Calculations with LDA in the unnamed code give the density of states near the Fermi level and change in volume per atom of the 12 point defects in crystals that contain cobalt listed below.

```
crystal	crystal structure	defect	DOS within 0.4 eV of the Fermi level (states/eV per atom)	change in volume (%)
Co3Pd	Pmm2	Ni-doped, cell of 32 atoms	0.943	-1.31
CoNiPd2Ge4	Pm	12.5% Ga	0.345	-0.28
CoNi3Si8	P4/mmm	Mn-doped, cell of 48 atoms	0.185	-0.19
FeCo2Pt	C2/m	8.33% Ni	1.182	-0.04
FeCoNi2B4	Pm	Mn-doped, cell of 32 atoms	0.409	0.17
TiCoNiSi6	I4mm	Cu-doped, cell of 36 atoms	0.304	0.49
CoNiGe2	Pmc2_1	12.5% Li	0.371	0.52
Y2Ga8Co	Cmmm	Cd-doped, cell of 33 atoms	0.314	0.76
CoSi2	fluorite	As-doped, cell of 24 atoms	0.305	0.90
Co4NiSi10	R-3m	3.33% Sn	0.269	1.81
Co2Ni2Pd	I4mm	Ag-doped, cell of 25 atoms	1.213	2.18
Co2B	I4/mcm	Al-doped, cell of 24 atoms	1.129	4.50
```

Sorting by change in volume per atom leaves the density of states near the Fermi level without a recognisable pattern. The highest density of states near the Fermi level belongs to Ag-doped Co2Ni2Pd (1.213 states/eV per atom), the lowest density of states near the Fermi level to Mn-doped CoNi3Si8 (0.185 states/eV per atom).